For 12 crystals of space group I4/mmm, the table gives the density of states near the Fermi level and minimum optical phonon frequency as calculated with PBEsol in VASP.

```
crystal   DOS within 0.2 eV of the Fermi level (states/eV per atom)  min. optical phonon at Γ (cm⁻¹)
SrPd2As2                                                        0.4                               32
SrAu2Si2                                                        0.3                               59
SrRu2As2                                                        0.3                              103
LuRu2Si2                                                        0.5                              107
TaAu2                                                           0.7                              118
TiAu2                                                           0.6                              120
InCuPd2                                                         0.2                              124
CaNi2Si2                                                        0.6                              142
Li3In                                                           0.4                              157
NbNi3                                                           0.4                              182
KN2                                                             0.6                              195
ZrH2                                                            0.2                             1070
```

Sorting by density of states near the Fermi level does not bring the minimum optical phonon frequency values into any clear order. At the top of the range for minimum optical phonon frequency stands ZrH2 with 1070 cm⁻¹. At the bottom stands SrPd2As2 with 32 cm⁻¹.